Using UPET with PET-MAD-S 1.6, the change in volume per atom, distance to the site's neighbours and substitution energy were calculated for 12 scandium-doped crystals, and the results are collected below.

```
crystal     crystal structure                      defect  change in volume (%)  mean distance to neighbours (Å)  substitution energy (eV)
ZrHf3C4                  Pmmm  Sc-doped, cell of 32 atoms                -0.230                           2.3475                       0.8
TiTaC                    Imma  Sc-doped, cell of 24 atoms                 1.329                           2.2608                       0.5
TaCo6Mo                P4/mmm  Sc-doped, cell of 32 atoms                 0.398                           2.5741                       0.5
TiTaAl6                  Cmmm  Sc-doped, cell of 32 atoms                 1.400                           2.8639                       0.4
HfAl2                P6_3/mmc  Sc-doped, cell of 36 atoms                 0.357                           3.1178                       0.1
TiTa3C3                   R3m  Sc-doped, cell of 28 atoms                 0.707                           2.2908                      -0.1
HfNb3Al2C2               P3m1  Sc-doped, cell of 32 atoms                 0.718                           2.2674                      -0.2
Y5Ir3                  P4/ncc  Sc-doped, cell of 32 atoms                -1.042                           3.0804                      -0.3
YNbSi4                   Amm2  Sc-doped, cell of 30 atoms                 1.208                           2.7633                      -0.4
ZrNb3C4                  R-3m  Sc-doped, cell of 32 atoms                -0.054                           2.2840                      -0.6
Zr5HfN6                   P-1  Sc-doped, cell of 24 atoms                -0.618                           2.2861                      -0.8
Rh                        fcc  Sc-doped, cell of 27 atoms                 0.872                           2.6979                      -2.5
```

No clear relation between change in volume per atom and distance to the site's neighbours is evident in this table. Of all entries, the distance to the site's neighbours is largest for Sc-doped HfAl2, at 3.1178 Å, and smallest for Sc-doped TiTaC, at 2.2608 Å.

All defects are neutral, and their energies refer to atoms exchanged with the pure elements.